**Table of minimum optical phonon frequency and electronic permittivity: crystals that contain beryllium**

The minimum optical phonon frequency and electronic permittivity below were calculated for 8 crystals that contain beryllium with r2SCAN, using the unnamed plane-wave code. Mean atomic masses are fixed by the formulas and need no calculation.

| crystal | structure | mean atomic mass (u) | min. optical phonon at Γ (cm⁻¹) | electronic relative permittivity |
|---|---|---|---|---|
| Mg3BeTe4 | P-43m | 74 | 60.9 | 5.434 |
| BeCd3S4 | I-42m | 59 | 62.9 | 5.434 |
| Mg4BeSe5 | I-4 | 50 | 92.0 | 4.517 |
| BeAl2SiAs4 | I-42m | 49 | 116.0 | 8.941 |
| Be2AlCuS4 | I-42m | 30 | 127.4 | 5.500 |
| BeAl2SiP4 | I-42m | 27 | 173.0 | 7.984 |
| MgBe2P2 | P-3m1 | 21 | 171.7 | 8.630 |
| BeAl2SiN4 | I-42m | 18 | 384.5 | 4.265 |

By and large, the crystals with the higher mean atomic mass are those with the lower minimum optical phonon frequency. BeAl2SiP4 and MgBe2P2 break the pattern. The mean atomic mass of BeAl2SiP4 is higher (27 u against 21 u), but its minimum optical phonon frequency is higher (173.0 cm⁻¹ against 171.7 cm⁻¹).

The 3 crystals that contain silicon have a mean minimum optical phonon frequency of 224.5 cm⁻¹. The others average 103.0 cm⁻¹. The highest minimum optical phonon frequency belongs to BeAl2SiN4 (384.5 cm⁻¹), the lowest to Mg3BeTe4 (60.9 cm⁻¹). Not all of these crystals are necessarily makeable, which these calculations cannot show. Some exist only on paper.